What follows is a table of 14 crystals that contain zinc together with their effective hole mass, effective electron mass and band gap, each value calculated with revTPSS in VASP. The structures used here were relaxed beforehand with r2SCAN, a separate method from the one used for the properties.

| crystal | hole mass (mₑ) | electron mass (mₑ) | band gap (eV) |
|---|---|---|---|
| Sc3Zn2AlO8 (R-3m) | 0.943 | 0.35 | 3.3 |
| Mg3ZnSi2Ge2O12 (P1) | 2.396 | 0.38 | 3.3 |
| Zn2AlGa3O8 (R-3m) | 1.843 | 0.25 | 2.9 |
| MgZnSn2O6 (R3) | 1.808 | 0.24 | 1.9 |
| ScZnInO4 (R3m) | 1.983 | 0.25 | 1.8 |
| Zn2SiSnN4 (Pc) | 0.891 | 0.18 | 1.5 |
| Zn4SiSnO8 (F-43m) | 2.310 | 0.23 | 1.4 |
| Zn2TeSe (I-42d) | 0.257 | 0.10 | 1.4 |
| ZnIn4CdS8 (F-43m) | 0.953 | 0.13 | 1.4 |
| Zn3CdSe3S (R3m) | 0.281 | 0.11 | 1.3 |
| Zn4SiGeSn2N8 (P1) | 0.407 | 0.14 | 1.2 |
| Zn2Cd4Se3S3 (P3m1) | 0.328 | 0.11 | 0.9 |
| Zn5Te4Se (R3m) | 0.219 | 0.12 | 0.9 |
| ZnPb2Te2Se (P3m1) | 0.574 | 0.20 | 0.6 |

A mean band gap of 2.4 eV is found for the 6 crystals that contain oxygen, and one of 1.1 eV for the remaining crystals. In general, a larger effective electron mass goes along with a larger band gap in these crystals, with some exceptions. The tendency does not hold for ZnPb2Te2Se and Zn2TeSe. Here the crystal with the larger effective electron mass is ZnPb2Te2Se (0.20 mₑ against 0.10 mₑ), but the band gap of ZnPb2Te2Se (0.6 eV) is smaller than that of Zn2TeSe (1.4 eV).